We calculate the work function and density of states near the Fermi level of 13 films that contain niobium with PBE, using VASP 6.6.1, and collect the values in the table below. Before these calculations, we relax all crystal structures with PBEsol.

| crystal | crystal structure | film | work function (eV) | DOS within 0.2 eV of the Fermi level (states/eV per atom) |
|---|---|---|---|---|
| NbPd3(100) | I4/mmm | 5.8 Å | 4.55 | 0.95 |
| NbMo5(010) | Cmmm | 8.9 Å | 4.53 | 0.87 |
| NbH(001) | I4/mmm | 7.9 Å | 3.66 | 0.79 |
| NbO(110) | Pm-3m | 6.9 Å | 3.09 | 0.77 |
| ScNbGa2(110) | P4/mmm | 10.2 Å | 3.69 | 0.72 |
| TaNbAsP(100) | Imm2 | 8.4 Å | 4.70 | 0.60 |
| TiNbSi4(010) | Amm2 | 7.0 Å | 4.54 | 0.51 |
| HfTiNbN3(010) | Imm2 | 4.4 Å | 2.78 | 0.51 |
| NbN(10-10) | NiAs type | 10.2 Å | 3.68 | 0.50 |
| ZrNb3C4(11-20) | R-3m | 6.4 Å | 3.78 | 0.41 |
| NbC(001) | rock salt | 6.7 Å | 3.50 | 0.40 |
| Ta2NbC3(001) | Immm | 18.9 Å | 4.16 | 0.38 |
| NbGe2(001) | I4/mmm | 17.0 Å | 4.13 | 0.32 |

The density of states near the Fermi level ranges from 0.32 states/eV per atom for NbGe2(001) to 0.95 states/eV per atom for NbPd3(100). Sorting by density of states near the Fermi level leaves the work function without a recognizable pattern.